The entries in the table are the density of states near the Fermi level and defect formation energy of 10 point defects in crystals that contain phosphorus, computed with PBE in VASP.

```
crystal    crystal structure                                                      defect  DOS within 0.4 eV of the Fermi level (states/eV per atom)  defect formation energy (eV)
Ni2P                   P-62m           P-on-Ni antisite (11-fold site), cell of 27 atoms                                                      0.560                          1.68
Mg4P2Se               P4/mmm         Mg vacancy (next to 2 P and 2 Se), cell of 27 atoms                                                      0.473                          1.97
Nb4AsP3                   C2                                As vacancy, cell of 31 atoms                                                      0.410                          3.56
AlInSbP                  R3m                                Sb vacancy, cell of 27 atoms                                                      0.337                         −0.11
Zr2As3P                   Pm                  As vacancy (site 5 of 6), cell of 23 atoms                                                      0.313                          2.27
SnP3                    R-3m                            P interstitial, cell of 33 atoms                                                      0.256                          1.87
Sc2PBr3               P4/mmm                           Br interstitial, cell of 25 atoms                                                      0.242                          0.01
Ga2SbP                   R3m                          Ga-on-P antisite, cell of 28 atoms                                                      0.214                          1.24
AlGa2Sb2P               P3m1        Sb vacancy (next to 3 Al and 1 Ga), cell of 23 atoms                                                      0.179                          2.84
Ga4SbAs2P               P3m1  As-on-Ga antisite (next to 3 As and 1 P), cell of 32 atoms                                                      0.132                          1.84
```

The defect formation energy ranges from −0.11 eV for the Sb vacancy in AlInSbP to 3.56 eV for the As vacancy in Nb4AsP3. No clear trend links the defect formation energy to the density of states near the Fermi level among the entries listed. Averaged over the 3 crystals that contain arsenic, the defect formation energy is 2.56 eV. For the remaining crystals the mean is 1.36 eV.

The defect energies refer to atoms exchanged with the pure elements, and the defects themselves are neutral.